## The Fermi velocity and lattice parameter a of crystals of the CsCl type

Each row of the table is one of 8 crystals of the CsCl type. The columns give the Fermi velocity and lattice parameter a from r2SCAN+SOC calculations. The unnamed code was used for all of them.

```
crystal,mean Fermi velocity (×10⁵ m/s),a (Å)
GaCo,2.65,2.84
AlRu,5.72,2.98
TiRu,6.66,3.07
NbMo,8.73,3.22
ThSi,3.50,3.64
LaZn,4.09,3.75
LaCd,2.94,3.93
ThLa,3.29,4.10
```

The lattice parameter a does not follow the Fermi velocity in any clear way. Neither rises nor falls with the other. Consider the 3 crystals that contain lanthanum. Their lattice parameter a averages 3.93 Å. For all other crystals, the average is 3.15 Å. The largest lattice parameter a in the table is that of ThLa. The smallest is that of GaCo.